The mean nearest-neighbour distance and effective electron mass of crystals of space group R3m

The table below lists the mean nearest-neighbour distance and effective electron mass of 12 crystals of space group R3m, all calculated with r2SCAN in VASP.

\begin{tabular}{lrr}
\hline
crystal & mean nearest-neighbour distance (Å) & electron mass (mₑ) \\
\hline
ZnAlAsSe & 2.4313 & 0.14 \\
Zn3CdSeS3 & 2.3863 & 0.17 \\
Mg2AsI & 2.6037 & 0.20 \\
Ge3Sn2Te4Se & 2.8677 & 0.25 \\
GaInS2 & 2.5566 & 0.26 \\
Al2AsP & 2.3922 & 0.32 \\
SnSiO3 & 1.8748 & 0.32 \\
Ca3AsPO8 & 1.7718 & 0.52 \\
SnSiO4 & 1.7029 & 0.59 \\
KPO3 & 1.7242 & 0.64 \\
NbInCS & 2.3704 & 0.91 \\
InGe3H3O6 & 1.4075 & 1.27 \\
\hline
\end{tabular}

The mean nearest-neighbour distance and the effective electron mass mostly pull in opposite directions here: a larger mean nearest-neighbour distance usually comes with a smaller effective electron mass. Not every crystal fits, though. Ge3Sn2Te4Se has a larger mean nearest-neighbour distance than ZnAlAsSe (2.8677 Å against 2.4313 Å), yet a larger effective electron mass (0.25 mₑ against 0.14 mₑ). Comparing GaInS2 with Zn3CdSeS3 gives a further exception. Although GaInS2 has the larger mean nearest-neighbour distance of the two (2.5566 Å versus 2.3863 Å), its effective electron mass is larger: 0.26 mₑ for GaInS2 and 0.17 mₑ for Zn3CdSeS3. Compare Al2AsP with NbInCS: the mean nearest-neighbour distance is almost equal, 2.3922 Å against 2.3704 Å, while the effective electron mass is 0.32 mₑ against 0.91 mₑ.